Here are 11 crystals that contain cadmium with their formation energy, transverse speed of sound and longitudinal speed of sound. The values come from PBE calculations run in VASP.

| crystal | structure | formation energy (eV/atom) | transverse speed of sound (km/s) | longitudinal speed of sound (km/s) |
|---|---|---|---|---|
| MgCdGe2As4 | I-4 | −0.18 | 2.35 | 4.299 |
| Cd3TeSeS | Cm | −0.55 | 1.69 | 3.491 |
| CdZnS2 | P-4m2 | −0.70 | 2.34 | 4.615 |
| CaCdAsI | Pmm2 | −0.77 | 1.15 | 2.604 |
| ZnCd3SeS3 | P3m1 | −0.63 | 2.00 | 4.104 |
| MgZnCdO3 | P3m1 | −1.64 | 2.45 | 5.420 |
| MgCdTe2 | R3m | −0.67 | 1.67 | 3.355 |
| HgCdSe2 | R3m | −0.41 | 1.49 | 3.121 |
| Al6Cd4SO12 | I-43m | −2.34 | 2.95 | 6.062 |
| MgCdS2 | R3m | −1.02 | 2.33 | 4.824 |
| ZnCdO2 | P-4m2 | −1.19 | 2.12 | 4.921 |

The highest transverse speed of sound belongs to Al6Cd4SO12 (2.95 km/s), the lowest to CaCdAsI (1.15 km/s). Crystals with a higher longitudinal speed of sound mostly have a higher transverse speed of sound as well, though not in every case. Compare ZnCdO2 and MgCdGe2As4: ZnCdO2 has a longitudinal speed of sound of 4.921 km/s and MgCdGe2As4 one of 4.299 km/s, so ZnCdO2 has the higher longitudinal speed of sound. Its transverse speed of sound is lower, though: 2.12 km/s for ZnCdO2, 2.35 km/s for MgCdGe2As4. For the 3 crystals that contain oxygen, the transverse speed of sound averages 2.51 km/s. The others average 1.88 km/s.